**Calculated mean nearest-neighbour distances of crystals of space group P3m1 that contain phosphorus**

For 14 crystals of space group P3m1 that contain phosphorus, the mean nearest-neighbour distances given in the table were obtained from PET-OMAD-S calculations performed with UPET 0.3.1. The column of mean atomic masses is derived from the formulas and is not a result of the calculations. These calculations do not establish that all of the crystals can be made. Some of them exist only on paper.

\begin{tabular}{lrr}
\hline
crystal & mean nearest-neighbour distance (Å) & mean atomic mass (u) \\
\hline
AlGaAsP & 2.3953 & 50.65 \\
AlInAsP & 2.4732 & 61.92 \\
Ta2NbMoP4 & 2.4912 & 84.33 \\
K10Au2AsP3 & 2.9168 & 59.55 \\
LaAlP2 & 2.4824 & 56.96 \\
K10Au2As3P & 2.9575 & 65.04 \\
InBP2 & 2.1214 & 46.89 \\
Ga3Sb2P & 2.4947 & 80.61 \\
Al3GaPN3 & 1.9632 & 27.96 \\
Al2Ga6AsP7 & 2.3656 & 47.75 \\
AlB2P3 & 2.0231 & 23.59 \\
Al4Ga4AsP7 & 2.3669 & 42.41 \\
AlGa4InP6 & 2.3760 & 50.54 \\
AlTlAsP & 2.4906 & 84.31 \\
\hline
\end{tabular}

In general, a larger mean nearest-neighbour distance goes along with a higher mean atomic mass in this set. For K10Au2AsP3 and AlTlAsP the tendency does not hold. With 2.9168 Å, the mean nearest-neighbour distance of K10Au2AsP3 is larger than the 2.4906 Å of AlTlAsP, yet its mean atomic mass, 59.55 u, is lower than 84.31 u. The mean nearest-neighbour distance is largest for K10Au2As3P (2.9575 Å) and smallest for Al3GaPN3 (1.9632 Å).